## Calculated work function and density of states near the Fermi level for films with (110) faces

The table lists work function and density of states near the Fermi level for 12 films with (110) faces. All values were calculated with BLYP in VASP. Structure relaxation was done in a separate step with PBEsol.

| crystal | crystal structure | film | work function (eV) | DOS within 0.2 eV of the Fermi level (states/eV per atom) |
|---|---|---|---|---|
| Al13Co6Ni3Pt2Ir6(110) | – | 8 Å, Pt at the surface | 4.484 | 0.63 |
| CoGe(110) | C2/m | 10.6 Å | 4.421 | 0.76 |
| Al2RhRu(110) | P4/mmm | 4.2 Å | 4.391 | 0.96 |
| Mn2PdPt(110) | Pmmm | 8.9 Å | 4.267 | 0.47 |
| TiRu(110) | CsCl type | 6.5 Å | 4.242 | 0.76 |
| Al5Co2NiIr2(110) | – | 8 Å, Al at the surface | 4.103 | 0.60 |
| NbZn2Fe(110) | P4/mmm | 7.7 Å | 3.843 | 0.66 |
| MoSiGe(110) | I4mm | 11.5 Å | 3.835 | 0.55 |
| TiSiGe(110) | F222 | 8.4 Å | 3.696 | 0.57 |
| TiH2(110) | fluorite | 10.8 Å | 3.016 | 0.55 |
| BaCaSi4(110) | C222_1 | 19.5 Å | 2.403 | 0.24 |
| ZrTi2N2O(110) | I4mm | 10.9 Å | 2.198 | 0.45 |

The work function and the density of states near the Fermi level mostly rise together. Where the work function is larger, the density of states near the Fermi level is usually higher too. Mn2PdPt(110) and NbZn2Fe(110) are an example of an exception. Although the work function of Mn2PdPt(110) is larger, at 4.267 eV against 3.843 eV, its density of states near the Fermi level is lower, at 0.47 states/eV per atom against 0.66 states/eV per atom. The mean density of states near the Fermi level is 0.45 states/eV per atom for the 3 crystals that contain silicon and 0.65 states/eV per atom for all others.